Density of states near the Fermi level and Fermi velocity for a set of crystals with the fluorite structure

Listed: density of states near the Fermi level and Fermi velocity of 7 crystals with the fluorite structure, computed with SCAN in VASP 6.6.1.

```
crystal,DOS within 0.2 eV of the Fermi level (states/eV per atom),mean Fermi velocity (×10⁵ m/s)
CoSi2,0.319,7.975
CoCu2,0.366,7.779
CoGe2,0.422,6.476
TiSi2,0.606,5.779
MoSi2,0.741,4.468
HfSi2,0.781,4.398
TiH2,0.543,2.001
```

At 0.781 states/eV per atom, the density of states near the Fermi level of HfSi2 is the highest in the table. The lowest is that of CoSi2, at 0.319 states/eV per atom. A higher density of states near the Fermi level mostly goes with a lower Fermi velocity here. Against this trend, the Fermi velocity of MoSi2 (4.468 ×10⁵ m/s) is higher than that of TiH2 (2.001 ×10⁵ m/s), even though the density of states near the Fermi level of MoSi2 (0.741 states/eV per atom) is higher than that of TiH2 (0.543 states/eV per atom). The mean density of states near the Fermi level is 0.369 states/eV per atom for the 3 crystals that contain cobalt and 0.668 states/eV per atom for all others.